# Minimum direct gap and formation energy of crystals of space group Cm

In this section we look at 13 crystals of space group Cm, whose minimum direct gap and formation energy were calculated with LDA in VASP and are given in the table below.

```
crystal      minimum direct gap (eV)  formation energy (eV/atom)
Al2Ga3P5                         1.9                       -0.49
Sc2SiGeO7                        4.7                       -3.24
GaAlN2                           3.1                       -1.27
GaAlP2                           1.6                       -0.50
Be5CdO6                          2.5                       -2.67
ScAlIn2O6                        2.6                       -2.69
TaNb5N6                          0.7                       -1.55
ZrSiC2                           0.6                       -0.10
AlGa2InP4                        1.2                       -0.39
MgGe2SnN4                        1.4                       -0.37
Y3AlGaIn3N8                      1.2                       -0.95
GaIn2P3                          0.7                       -0.26
AlGa4InN6                        1.7                       -0.83
```

We can see a general tendency here: where the minimum direct gap is larger, the formation energy is mostly lower. Looking closely, Al2Ga3P5 and TaNb5N6 do not fit the pattern. The minimum direct gap is 1.9 eV for Al2Ga3P5 and 0.7 eV for TaNb5N6, while the formation energy is -0.49 eV/atom for Al2Ga3P5 and -1.55 eV/atom for TaNb5N6, so the formation energy of Al2Ga3P5 is higher. Of the crystals in the table, ZrSiC2 has the highest formation energy, -0.10 eV/atom, and Sc2SiGeO7 the lowest, -3.24 eV/atom. Averaging over the 3 crystals that contain oxygen, we obtain a formation energy of -2.87 eV/atom, whereas the rest of the table gives -0.67 eV/atom.